The table covers 12 crystals that contain caesium. Its columns give the density, effective hole mass and mean nearest-neighbour distance, as calculated with r2SCAN in VASP.

```
crystal        structure  density (g/cm³)  hole mass (mₑ)  mean nearest-neighbour distance (Å)
CsYHgSe3            Cmcm            5.706           0.492                                 2.86
Cs2Ta2Se3S3         P3m1            5.251           0.938                                 2.66
Cs3KTi2Ag4Te8       Amm2            5.110           0.438                                 2.95
CsO                 Immm            4.677           1.723                                 2.23
CsAg2IBrCl          Amm2            4.503           1.190                                 2.83
Cs2CO3          P6_3/mcm            4.386           2.134                                 1.91
CsMgSb            P4/nmm            4.203           0.547                                 3.24
CsSnI2Cl          P4/mmm            4.116           0.053                                 3.20
Cs2PtCl6           Fm-3m            4.075           3.585                                 2.63
Cs2SnPbBr2Cl4     I4/mmm            3.991           0.142                                 3.05
CsInCl2             Cmcm            3.707           0.636                                 3.14
Cs2BaSnBr2Cl4     I4/mmm            3.367           0.614                                 3.10
```

Of the crystals in the table, CsMgSb has the largest mean nearest-neighbour distance, at 3.24 Å. Cs2CO3 has the smallest, at 1.91 Å. The effective hole mass and the mean nearest-neighbour distance tend to move in opposite directions. A larger effective hole mass usually goes with a smaller mean nearest-neighbour distance. CsMgSb goes against this tendency when set beside Cs2SnPbBr2Cl4. Its effective hole mass is larger (0.547 mₑ against 0.142 mₑ). Its mean nearest-neighbour distance is larger (3.24 Å against 3.05 Å).